### Values of mean nearest-neighbour distance and lattice parameter b for crystals of space group C222

We calculated the mean nearest-neighbour distance and lattice parameter b of 9 crystals of space group C222 with LDA, using the unnamed code, and collected the results in this table. Unlike the other columns, the mean atomic mass is simply worked out from each formula.

<table>
<tr><th>crystal</th><th>mean nearest-neighbour distance (Å)</th><th>b (Å)</th><th>mean atomic mass (u)</th></tr>
<tr><td>WMo2Sn6</td><td>2.86</td><td>8.9032</td><td>120.9</td></tr>
<tr><td>AgAuSn8</td><td>2.84</td><td>11.6436</td><td>125.5</td></tr>
<tr><td>AuPdSn8</td><td>2.77</td><td>11.4263</td><td>125.3</td></tr>
<tr><td>NiAuSn8</td><td>2.69</td><td>11.3377</td><td>120.5</td></tr>
<tr><td>CoAuSn8</td><td>2.66</td><td>11.2268</td><td>120.6</td></tr>
<tr><td>Zn5CdTe6</td><td>2.65</td><td>7.4374</td><td>100.4</td></tr>
<tr><td>Fe3ReGe8</td><td>2.49</td><td>8.2361</td><td>77.9</td></tr>
<tr><td>CrFe3Ge8</td><td>2.47</td><td>8.1932</td><td>66.7</td></tr>
<tr><td>MnFe3Ge8</td><td>2.46</td><td>8.1373</td><td>67.0</td></tr>
</table>

The largest lattice parameter b in the table belongs to AgAuSn8, at 11.6436 Å, and the smallest lattice parameter b belongs to Zn5CdTe6, at 7.4374 Å. Crystals with a higher mean atomic mass tend to have a larger lattice parameter b as well. WMo2Sn6 doesn't follow this tendency: its mean atomic mass is higher than that of NiAuSn8 (120.9 u against 120.5 u), yet its lattice parameter b is smaller (8.9032 Å against 11.3377 Å). For the 4 crystals that contain gold, the mean lattice parameter b comes to 11.4086 Å. The remaining crystals average 8.1814 Å.